# A table of substitution energy and maximum atomic spin moment for tantalum-doped crystals

I calculated the substitution energy and maximum atomic spin moment of 12 tantalum-doped crystals with r2SCAN, using VASP, and the values are collected below.

| crystal | crystal structure | defect | substitution energy (eV) | max. spin moment of an atom (μB) |
|---|---|---|---|---|
| Cu2WP2Cl2 | – | Ta-doped, sheet, cell of 28 atoms | -1.16 | 0.172 |
| CaMoO4 | I4_1/a | Ta-doped, cell of 48 atoms | 0.06 | 0.131 |
| Mg3WN4 | Pmn2_1 | Ta-doped, cell of 32 atoms | 0.86 | 0.169 |
| OsSb2 | Pnnm | Ta-doped, cell of 24 atoms | 1.09 | 0.493 |
| Sr2Ti3O8 | C2/m | Ta-doped, cell of 26 atoms | 1.20 | 0.525 |
| CaTiGeO5 | C2/c | Ta-doped, cell of 32 atoms | 1.30 | 0.435 |
| TiAu2 | I4/mmm | Ta-doped, cell of 27 atoms | 1.38 | 0.522 |
| MgTiO3 | R3c | Ta-doped, cell of 40 atoms | 1.64 | 0.181 |
| Cs2ZrI6 | Fm-3m | Ta-doped, cell of 36 atoms | 3.26 | 0.732 |
| Zr3GeO8 | I-42m | Ta-doped, cell of 24 atoms | 3.42 | 0.646 |
| ZnTe | wurtzite | Ta-doped, cell of 36 atoms | 3.51 | 1.600 |
| CaF2 | fluorite | Ta-doped, cell of 24 atoms | 8.75 | 0.836 |

As a tendency, I see a higher substitution energy in the crystals whose maximum atomic spin moment is larger. Compared with Ta-doped MgTiO3, Ta-doped Sr2Ti3O8 has a larger maximum atomic spin moment (0.525 μB against 0.181 μB) and still a substitution energy that is lower (1.20 eV against 1.64 eV). The substitution energy ranges from -1.16 eV for Ta-doped Cu2WP2Cl2 to 8.75 eV for Ta-doped CaF2.